### Fermi velocity and density of states near the Fermi level calculated for crystals of two elements

For 20 crystals of two elements, the Fermi velocity and density of states near the Fermi level were calculated with r2SCAN using Quantum ESPRESSO and are given below. The geometries were taken from an earlier relaxation with PBEsol.

```
crystal,mean Fermi velocity (×10⁵ m/s),DOS within 0.2 eV of the Fermi level (states/eV per atom)
ZnCu (CsCl type),14.265,0.23
MgAg (CsCl type),13.360,0.26
NiSi (CsCl type),6.987,0.28
LiAl3 (Cu3Au type),12.590,0.29
TaB2 (P6/mmm),8.976,0.32
BePd (CsCl type),5.970,0.39
LaSi2 (I4/mmm),7.531,0.40
NiB (CsCl type),6.422,0.40
MoB2 (P6/mmm),6.771,0.47
TiS (NiAs type),2.855,0.52
AuPd (R-3m),5.523,0.58
MoN (wurtzite),3.531,0.60
FeMo (Cmme),4.612,0.65
TiSi2 (fluorite),5.491,0.65
FeNi2 (CdI2 type),4.154,0.76
YZn (CsCl type),3.713,0.92
NbP (zinc blende),3.140,1.01
TiNi (CsCl type),3.773,1.21
TcO2 (fluorite),1.772,1.25
NiPd (P-3m1),2.319,1.62
```

The density of states near the Fermi level and the Fermi velocity tend to run in opposite directions: a higher density of states near the Fermi level usually comes with a lower Fermi velocity. FeNi2 and TiS run against this tendency. The density of states near the Fermi level is 0.76 states/eV per atom for FeNi2 and 0.52 states/eV per atom for TiS, but the Fermi velocity of FeNi2, 4.154 ×10⁵ m/s, is higher than that of TiS, 2.855 ×10⁵ m/s. Among these crystals, the Fermi velocity is highest for ZnCu, at 14.265 ×10⁵ m/s, and lowest for TcO2, at 1.772 ×10⁵ m/s.